Notes on net spin moments per atom in crystals of three elements

Table of net spin moments per atom, calculated with PBE in SIESTA, covering 15 crystals of three elements. Structures were relaxed beforehand with PBEsol. Mean atomic mass comes straight from the formula, not from the calculations.

```
crystal,structure,mean atomic mass (u),net moment per atom (μB)
CoIrRu,P3m1,117.41,0.0
CoCuPt,P6_3/mmc,105.85,0.7
TiNi2W,P4/mmm,87.27,0.0
Cr2CdSe4,spinel,76.04,0.9
Fe3Ni8Pt,Pmmm,69.35,1.2
Ti4Ni7Ge6,Im-3m,61.06,0.1
Mn2ZnNi,P4/mmm,58.49,1.8
SrRuO3,Pnma,47.34,0.4
Mn2PCl,Cm,44.08,0.0
KMo2O4,spinel,42.14,0.7
YFeO3,R-3c,38.55,0.6
MnZnO2,P3m1,38.08,1.2
CaRuO3,Pnma,37.83,0.3
TiNbO4,Pnc2,34.13,0.1
MgNiO2,R-3m,28.75,0.5
```

Sorting by mean atomic mass does not put the net spin moment per atom in any recognisable order.